## Results for point defects in crystals that contain zinc: maximum shift of a host atom, defect formation energy and outward shift of the neighbours

Calculations with PET-OMat-S in UPET give the maximum shift of a host atom, defect formation energy and outward shift of the neighbours for each of the 8 point defects in crystals that contain zinc in the table.

| crystal | crystal structure | defect | max. shift of a host atom (Å) | defect formation energy (eV) | mean outward shift of neighbours (Å) |
|---|---|---|---|---|---|
| ScZnInO4 | R3m | In-on-Zn antisite, cell of 49 atoms | 0.154 | 0.0 | 0.065 |
| MgZn2CdTe4 | P-4m2 | Cd-on-Te antisite (next to 2 Cd and 2 Zn), cell of 32 atoms | 0.115 | 2.8 | 0.078 |
| MgZnSiGeO6 | R3 | Ge-on-Mg antisite, cell of 40 atoms | 0.138 | 5.1 | 0.109 |
| Ba3Zn2Au2P4 | P-3m1 | Au vacancy, cell of 32 atoms | 0.117 | 0.7 | 0.067 |
| Mg3Zn4O7 | R3m | Mg-on-Zn antisite (site 4 of 4), cell of 42 atoms | 0.022 | -2.4 | -0.016 |
| Mg2Zn5O7 | R3m | Zn vacancy (site 3 of 5), cell of 41 atoms | 0.245 | 5.2 | 0.235 |
| Zn2Cd4Se3S3 | P3m1 | Se vacancy (next to 1 Cd and 3 Zn), cell of 35 atoms | 0.843 | 3.0 | -0.014 |
| MgZn2O3 | P-3m1 | Zn vacancy, +3% biaxial strain in the (0001) plane, cell of 23 atoms | 0.147 | 4.4 | 0.130 |

Of the crystals in the table, the Zn vacancy in Mg2Zn5O7 has the largest outward shift of the neighbours (0.235 Å) and the Mg-on-Zn antisite in Mg3Zn4O7 has the smallest outward shift of the neighbours (-0.016 Å). Crystals with a larger outward shift of the neighbours tend to have a higher defect formation energy as well, though not without exception. Not every pair follows the tendency. The Au vacancy in Ba3Zn2Au2P4 has the larger outward shift of the neighbours (0.067 Å, compared with -0.014 Å for the Se vacancy in Zn2Cd4Se3S3), yet its defect formation energy is lower (0.7 eV, compared with 3.0 eV). Defect energies here are for neutral defects, with atoms exchanged with the pure elements.